# Computed band gaps for crystals of three elements

The following table gives calculated band gaps for 13 crystals of three elements. The calculations used r2SCAN+D3(BJ) and were carried out in GPAW 26.7.0. Structural relaxation was done separately, with r2SCAN, ahead of the calculations reported here. The mean atomic mass in the table is not a calculated result. It follows directly from the formula.

```json
[
  {"crystal": "Si3GeO8", "structure": "Fmm2", "band gap (eV)": 5.559, "mean atomic mass (u)": 23.74},
  {"crystal": "CdHg4Se5", "structure": "Imm2", "band gap (eV)": 0.000, "mean atomic mass (u)": 130.96},
  {"crystal": "In6AsP5", "structure": "Cm", "band gap (eV)": 0.820, "mean atomic mass (u)": 76.56},
  {"crystal": "LiSbS2", "structure": "I4_1/amd", "band gap (eV)": 0.000, "mean atomic mass (u)": 48.21},
  {"crystal": "Ga3AlAs4", "structure": "P3m1", "band gap (eV)": 1.135, "mean atomic mass (u)": 66.98},
  {"crystal": "In2SeS2", "structure": "Imm2", "band gap (eV)": 0.642, "mean atomic mass (u)": 74.55},
  {"crystal": "RbCuS2", "structure": "Cmcm", "band gap (eV)": 1.093, "mean atomic mass (u)": 53.28},
  {"crystal": "AlInAs2", "structure": "Cm", "band gap (eV)": 1.131, "mean atomic mass (u)": 72.91},
  {"crystal": "HgZnTe2", "structure": "Cm", "band gap (eV)": 0.625, "mean atomic mass (u)": 130.29},
  {"crystal": "Mg3ZnO4", "structure": "P-43m", "band gap (eV)": 3.396, "mean atomic mass (u)": 25.29},
  {"crystal": "Al3BP4", "structure": "Cc", "band gap (eV)": 1.457, "mean atomic mass (u)": 26.96},
  {"crystal": "AlGa2P3", "structure": "P3m1", "band gap (eV)": 1.906, "mean atomic mass (u)": 43.23},
  {"crystal": "Mg2AgSb", "structure": "Heusler", "band gap (eV)": 0.000, "mean atomic mass (u)": 69.56}
]
```

The table shows an inverse tendency between band gap and mean atomic mass. A larger band gap mostly comes with a lower mean atomic mass. A counterexample: In6AsP5 (band gap 0.820 eV, mean atomic mass 76.56 u) and LiSbS2 (band gap 0.000 eV, mean atomic mass 48.21 u). The band gap of In6AsP5 is larger, yet its mean atomic mass is higher.